# Table of defect formation energy, gap between filled and empty levels and maximum shift of a host atom for point defects in crystals that contain zirconium

Listed here are 10 point defects in crystals that contain zirconium and their defect formation energy, gap between filled and empty levels and maximum shift of a host atom, each value calculated by VASP with rev-vdW-DF2.

| crystal | crystal structure | defect | defect formation energy (eV) | gap between filled and empty levels (eV) | max. shift of a host atom (Å) |
|---|---|---|---|---|---|
| Zr2Se3S | Cm | Se-on-S antisite, cell of 36 atoms | 0.516 | 0.3 | 0.0 |
| ZrHf3Se5S3 | Cm | Se-on-S antisite (site 2 of 3), cell of 24 atoms | 0.579 | 0.4 | 0.0 |
| ZrSeS | P3m1 | S vacancy, cell of 26 atoms | 3.584 | 0.0 | 0.3 |
| ZrTe5 | Cmcm | Zr interstitial, cell of 37 atoms | 2.816 | 0.0 | 0.4 |
| ZrHfSn2Se4S4 | P3m1 | Se vacancy (site 3 of 4), cell of 35 atoms | 1.060 | 0.2 | 0.6 |
| ZrSnSeS3 | P3m1 | S vacancy (site 2 of 3), cell of 23 atoms | 1.638 | 0.5 | 0.7 |
| ZrHfSe4 | P-3m1 | Zr vacancy, +1.5% biaxial strain in the (0001) plane, cell of 23 atoms | 5.851 | 0.6 | 0.8 |
| ZrTiSeS3 | P3m1 | Zr vacancy, cell of 23 atoms | 6.698 | 0.3 | 0.9 |
| Zr2HfS6 | P-3m1 | Zr vacancy, cell of 35 atoms | 7.246 | 1.0 | 1.2 |
| ZrC | R3m | Zr interstitial, cell of 29 atoms | 3.828 | 0.0 | 1.9 |

Crystals with a larger maximum shift of a host atom mostly have a higher defect formation energy, with some exceptions. One exception: the maximum shift of a host atom of the Se vacancy in ZrHfSn2Se4S4 is larger than that of the S vacancy in ZrSeS, 0.6 Å against 0.3 Å, yet its defect formation energy, 1.060 eV, is lower than 3.584 eV. For the 7 crystals that contain selenium, mean maximum shift of a host atom is 0.5 Å. For all others it is 1.2 Å.